### Films that contain platinum compared by surface energy and electron affinity

Here we look at 6 films that contain platinum. For each one, the surface energy and electron affinity were computed with PBEsol, using the unnamed code, and the results are collected in the table.

| crystal | crystal structure | film | surface energy (J/m²) | electron affinity (eV) |
|---|---|---|---|---|
| Ti2Pt2SiGe(11-20) | R3m | 10.4 Å | 2.2 | 4.178 |
| PtSbAs(001) | P2_13 | 12.4 Å | 1.1 | 4.739 |
| Cs2PtBr6(110) | Fm-3m | 7.5 Å | 0.1 | 4.735 |
| K2PtC2(11-20) | P-3m1 | 12.7 Å | 0.4 | 2.267 |
| PtI2(001) | P2_1/c | 6.8 Å | 0.4 | 5.166 |
| PtSnTe4(100) | C2/m | 5.5 Å | 0.2 | 4.900 |

For surface energy, the table runs from 0.1 J/m² for Cs2PtBr6(110) up to 2.2 J/m² for Ti2Pt2SiGe(11-20). If you look for a link between electron affinity and surface energy here, you will not find a clear one. For PtSbAs(001), the electron affinity is 4.739 eV and the surface energy is 1.1 J/m². For Cs2PtBr6(110), the electron affinity is 4.735 eV, close to that of PtSbAs(001), but the surface energy is 0.1 J/m².